# Crystals of space group R-3: density, band gap and volume per atom

For 9 crystals of space group R-3, the density, band gap and volume per atom were computed with PBEsol, using the unnamed plane-wave code. The results are given in the table. Unlike the other columns, the mean atomic mass follows from the chemical formula and needs no calculation.

| crystal | density (g/cm³) | mean atomic mass (u) | band gap (eV) | volume per atom (Å³) |
|---|---|---|---|---|
| Mo3Se4 | 6.93 | 86.2 | 0.0 | 20.7 |
| Br | 4.13 | 79.9 | 0.8 | 32.1 |
| MnSnF6 | 3.93 | 36.0 | 2.7 | 15.2 |
| TiZnO3 | 5.24 | 32.2 | 3.1 | 10.2 |
| Sc6TeO12 | 4.58 | 31.0 | 3.5 | 11.2 |
| LiNbO3 | 4.44 | 29.6 | 4.0 | 11.1 |
| MnZnF6 | 4.07 | 29.3 | 2.5 | 11.9 |
| CaMnF6 | 2.97 | 26.1 | 3.2 | 14.6 |
| C | 3.60 | 12.0 | 3.3 | 5.5 |

The density is highest for Mo3Se4 (6.93 g/cm³) and lowest for CaMnF6 (2.97 g/cm³). Crystals with a higher density mostly have a higher mean atomic mass as well, though this is a tendency and not a strict rule.

LiNbO3 and MnSnF6 go against this trend. LiNbO3 has the higher density of the two (4.44 g/cm³ against 3.93 g/cm³), yet its mean atomic mass (29.6 u) is lower than that of MnSnF6 (36.0 u). Comparing MnSnF6 with LiNbO3, the larger volume per atom of MnSnF6 (15.2 Å³, against 11.1 Å³) explains why it is less dense despite its heavier atoms. TiZnO3 is a further exception. Its density is higher than that of Br (5.24 g/cm³ against 4.13 g/cm³), yet its mean atomic mass is lower than that of Br (32.2 u against 79.9 u). Br has the heavier atoms, yet it is the less dense of the two. This is because its volume per atom is larger, 32.1 Å³ compared with 10.2 Å³ for TiZnO3, which more than offsets the higher mass. Compare Br and MnZnF6. Their densities are almost equal, 4.13 g/cm³ and 4.07 g/cm³, while the mean atomic mass is 79.9 u for Br and 29.3 u for MnZnF6.